The table below holds 12 crystals that contain scandium. Its columns give the band gaps. The values come from calculations with r2SCAN+rVV10 in VASP. The atomic positions and cells had already been relaxed with LDA. Mean atomic mass needs no calculation of the crystal. The formula fixes it.

| crystal | structure | mean atomic mass (u) | band gap (eV) |
|---|---|---|---|
| ScTa2Fe | P4/mmm | 115.7 | 0.000 |
| ScZrInCo2 | Cmmm | 73.8 | 0.000 |
| Sc2Ru2AsP | P-6 | 66.3 | 0.000 |
| La2YScO6 | P4/mmm | 50.8 | 2.222 |
| Sc2AlIn3N6 | C2/m | 45.4 | 2.757 |
| YScN2 | R-3m | 40.5 | 0.292 |
| Sc2AlGa2InN6 | C2 | 37.9 | 2.699 |
| LuScAl2O6 | I-42m | 37.0 | 3.508 |
| Sc2ZnO4 | spinel | 31.3 | 3.705 |
| MgScGaO4 | R3m | 29.0 | 4.013 |
| Sc3Al2N5 | Immm | 25.9 | 0.884 |
| ScAlMgO4 | R3m | 22.9 | 5.186 |

Look at the mean atomic mass and the band gap side by side. Where the mean atomic mass is higher, the band gap is mostly smaller. Sc2AlIn3N6 and Sc3Al2N5 do not fit the tendency. Sc2AlIn3N6 has a higher mean atomic mass (45.4 u, against 25.9 u for Sc3Al2N5). Its band gap is larger all the same (2.757 eV, against 0.884 eV). Likewise, compare La2YScO6 with YScN2. The mean atomic mass of La2YScO6 is 50.8 u, and that of YScN2 is 40.5 u. The higher mean atomic mass belongs to La2YScO6. The band gap of La2YScO6 is nevertheless larger, with 2.222 eV against 0.292 eV.